## Computed minimum direct gaps, crystals of space group Pm that contain nitrogen

For 8 crystals of space group Pm that contain nitrogen I calculated the minimum direct gaps with r2SCAN, using the unnamed plane-wave code. The results are in the table. The geometries come from an earlier relaxation with PBEsol. Unlike the other columns, the mean atomic mass follows directly from the formula.

| crystal | mean atomic mass (u) | minimum direct gap (eV) |
|---|---|---|
| V3Al3N8 | 24.7 | 0.84 |
| Sc4AlInN6 | 33.8 | 1.29 |
| HfSn2N4 | 67.4 | 1.13 |
| Lu4AlGaIn4N10 | 69.8 | 1.89 |
| Ge3Sn3N8 | 49.0 | 1.13 |
| Sn2CN4 | 43.6 | 0.41 |
| SiGe5N8 | 35.9 | 3.01 |
| ZrSn2N4 | 55.0 | 1.16 |

Set side by side, the minimum direct gaps and mean atomic masses of these crystals show no clear pattern. Mean minimum direct gap: 0.96 eV for the 4 crystals that contain tin, 1.76 eV for the others. The minimum direct gap ranges from 0.41 eV for Sn2CN4 to 3.01 eV for SiGe5N8.